This table brings together the band gaps of 13 crystals of space group R3 that contain tin. The numbers come from calculations with PBE in FLEUR. We took structures that had already been relaxed with PBEsol. The mean atomic mass listed for each crystal is fixed by its formula and is not an outcome of the calculations.

```
crystal,band gap (eV),mean atomic mass (u)
Mg2HfSnO6,3.499,44.18
TiZn2SnO6,2.711,39.33
MgZnSiSnO6,2.651,33.25
TiZnCdSnO6,2.440,44.04
TiCd2SnO6,2.264,48.74
MgCdSn2O6,1.811,47.01
MgCdGeSnO6,1.648,42.40
Si7Sn,0.000,39.41
Hf3Nb3SnSb,0.000,131.83
Fe4Si3Sn,0.000,53.29
InAu4Sn,0.000,170.23
Zr3Nb3SnSb,0.000,99.11
Ti3Nb3SnSb,0.000,82.85
```

Splitting the table helps here: crystals that contain oxygen (7 of them) average 2.432 eV in band gap, the remaining ones 0.000 eV. Crystals with a larger band gap mostly have a lower mean atomic mass, though the trend is not strict. An exception to this trend shows up with TiCd2SnO6 and Si7Sn. Although TiCd2SnO6 has the larger band gap of the two (2.264 eV against 0.000 eV), its mean atomic mass is higher, at 48.74 u against 39.41 u.